### Table: maximum gap near the Fermi level and distance to the site's neighbours of point defects in crystals that contain oxygen

Below are 7 point defects in crystals that contain oxygen. Their maximum gap near the Fermi level and distance to the site's neighbours come from calculations with AM05, run in SIESTA.

```
crystal    crystal structure                                                             defect  max. gap near the Fermi level (eV)  mean distance to neighbours (Å)
HfO2                P4_2/nmc  Nb-doped, −2% biaxial strain in the (001) plane, cell of 24 atoms                               3.362                           2.0031
Sr2TaAlO6              Fm-3m                                                            8.33% S                               2.524                           2.3400
Li3CrO4               Pmn2_1                                                            12.5% F                               2.486                           1.9175
SrTiO3                  Amm2                                                           16.7% Nb                               1.959                           1.9727
Na3CuO2                 Ibam                                         Ca-doped, cell of 24 atoms                               1.050                           2.3005
WMoO4                      –                                  Nb-doped, sheet, cell of 36 atoms                               0.966                           2.0720
PtGeO3                    Cc                                                             25% Ga                               0.443                           2.0369
```

The distance to the site's neighbours is largest for Sr2TaAlO6 with 8.33% S (2.3400 Å) and smallest for Li3CrO4 with 12.5% F (1.9175 Å). The maximum gap near the Fermi level does not follow the distance to the site's neighbours in any obvious way. Neither one rises or falls with the other across the table.